For each of 13 films with (001) faces, the table records the band gap, electron affinity and ionisation energy as calculated with PBE in SIESTA. The geometries were taken from an earlier relaxation with PBEsol.

| crystal | crystal structure | film | band gap (eV) | electron affinity (eV) | ionisation energy (eV) |
|---|---|---|---|---|---|
| Sb3N5(001) | Cmcm | 10.4 Å | 0.2 | 5.377 | 5.621 |
| Na2CdSnS4(001) | I-42m | 9.9 Å | 0.4 | 5.559 | 5.986 |
| BaZrS3(001) | Pnma | 10.4 Å | 0.9 | 4.754 | 5.668 |
| Na3AlP2(001) | Ibam | 9.0 Å | 1.1 | 2.550 | 3.638 |
| TiGeO4(001) | P-42_1m | 17.6 Å | 1.4 | 3.939 | 5.373 |
| La2CdSnO6(001) | P2_1/c | 9.0 Å | 2.0 | 3.439 | 5.457 |
| KAgSiO3(001) | C2/c | 10.0 Å | 2.2 | 1.544 | 3.776 |
| MgGeO3(001) | C2/c | 10.2 Å | 2.6 | 3.553 | 6.152 |
| Al2O3(001) | C2/m | 10.9 Å | 2.8 | 3.793 | 6.622 |
| CaMoO4(001) | I4_1/a | 8.5 Å | 3.3 | 3.933 | 7.191 |
| SnF2(001) | P2_12_12_1 | 8.2 Å | 3.8 | 1.832 | 5.595 |
| ZrO2(001) | P4_2/mnm | 6.5 Å | 3.9 | 2.344 | 6.289 |
| KClO4(001) | Pnma | 3.6 Å | 5.9 | 1.141 | 7.078 |

At one end of the range stands KClO4(001), with a band gap of 5.9 eV. At the other stands Sb3N5(001), with 0.2 eV. There is a general tendency for the electron affinity to be smaller in crystals with a larger band gap. The tendency does not hold for CaMoO4(001) and Na3AlP2(001). With a band gap of 3.3 eV, CaMoO4(001) exceeds Na3AlP2(001) (1.1 eV), while its electron affinity of 3.933 eV is larger than the 2.550 eV of Na3AlP2(001). A further exception is found in Al2O3(001) and La2CdSnO6(001). Although the band gap of Al2O3(001) is larger, at 2.8 eV compared with 2.0 eV, its electron affinity (3.793 eV) is larger than that of La2CdSnO6(001) (3.439 eV). Crystals that contain oxygen, 8 in number, show a mean band gap of 3.0 eV, compared with 1.3 eV for the rest.